### How crystals that contain yttrium compare in density and mean nearest-neighbour distance

What follows are the calculated density and mean nearest-neighbour distance of 14 crystals that contain yttrium. The method was PET-MAD-S 1.6, and the program was UPET 0.3.1. The mean atomic mass comes from the formula alone, not from the calculations.

| crystal | structure | density (g/cm³) | mean atomic mass (u) | mean nearest-neighbour distance (Å) |
|---|---|---|---|---|
| YAl3N4 | Pm-3m | 4.54 | 28 | 2.178 |
| YSc4AlN6 | Pm | 4.58 | 32 | 2.169 |
| YSc2AlN4 | C2 | 4.72 | 33 | 2.150 |
| LaYAl2O6 | I-42m | 5.98 | 38 | 1.998 |
| Y2O3 | P-3m1 | 5.52 | 45 | 2.271 |
| Y2O3 | P4_2/mcm | 4.69 | 45 | 2.241 |
| Y2WO6 | Cmce | 6.56 | 51 | 2.022 |
| Y3TaO7 | C222_1 | 6.36 | 51 | 2.093 |
| KY2CuS4 | Cmcm | 3.72 | 51 | 2.583 |
| LaYO3 | cubic perovskite | 5.85 | 55 | 2.316 |
| Y5Si3B | P6_3/mcm | 4.40 | 60 | 2.830 |
| Cs2YCuCl6 | Fm-3m | 3.73 | 63 | 2.792 |
| Y3Ga9Pt2 | Immm | 8.39 | 92 | 2.688 |
| YCd2 | P6/mmm | 7.18 | 105 | 2.997 |

The mean nearest-neighbour distance and the mean atomic mass mostly move together. A larger mean nearest-neighbour distance usually comes with a higher mean atomic mass. Compare YAl3N4 with Y2WO6. The mean nearest-neighbour distance is 2.178 Å for YAl3N4 and 2.022 Å for Y2WO6. The mean atomic mass is 28 u for YAl3N4 and 51 u for Y2WO6. So YAl3N4 has the larger mean nearest-neighbour distance but the lower mean atomic mass.

The tendency also breaks down for Y2O3 (P-3m1) and Y3TaO7. With 2.271 Å, Y2O3 (P-3m1) has a larger mean nearest-neighbour distance than Y3TaO7, which has 2.093 Å. Even so, the mean atomic mass of Y2O3 (P-3m1) is lower, at 45 u versus 51 u. The mean nearest-neighbour distance is largest for YCd2 (2.997 Å) and smallest for LaYAl2O6 (1.998 Å).